# Electron affinity, ionisation energy, minimum direct gap and surface energy for a set of films with (010) faces

The following table contains the electron affinity, ionisation energy, minimum direct gap and surface energy of 7 films with (010) faces. All values are calculated, using PBE+D3 in SIESTA 5.4.2.

| crystal | crystal structure | film | electron affinity (eV) | ionisation energy (eV) | minimum direct gap (eV) | surface energy (J/m²) |
|---|---|---|---|---|---|---|
| SnSiO4(010) | Cmmm | 9.7 Å | 6.035 | 6.97 | 0.99 | 1.495 |
| LaSbO4(010) | Pbcn | 12.9 Å | 2.824 | 5.08 | 2.26 | 1.188 |
| CaHgF4(010) | Cmmm | 11.1 Å | 4.862 | 7.10 | 2.24 | 0.602 |
| Cd4SeS3(010) | Cm | 8.5 Å | 4.025 | 5.98 | 1.96 | 0.516 |
| Mg2Zn3Te5(010) | R3m | 8.7 Å | 3.246 | 5.55 | 2.30 | 0.410 |
| BaSnS2(010) | P2_1/c | 12.0 Å | 1.810 | 3.61 | 1.86 | 0.375 |
| ZnHg2Te3(010) | Imm2 | 20.6 Å | 4.300 | 4.93 | 0.62 | 0.350 |

In most cases, a crystal with a larger electron affinity also has a higher ionisation energy. The tendency does not hold for ZnHg2Te3(010) and Mg2Zn3Te5(010). Although the electron affinity of ZnHg2Te3(010) is larger (4.300 eV, compared with 3.246 eV), its ionisation energy of 4.93 eV is lower than the 5.55 eV of Mg2Zn3Te5(010). Of the crystals in the table, SnSiO4(010) has the largest electron affinity (6.035 eV) and BaSnS2(010) the smallest (1.810 eV).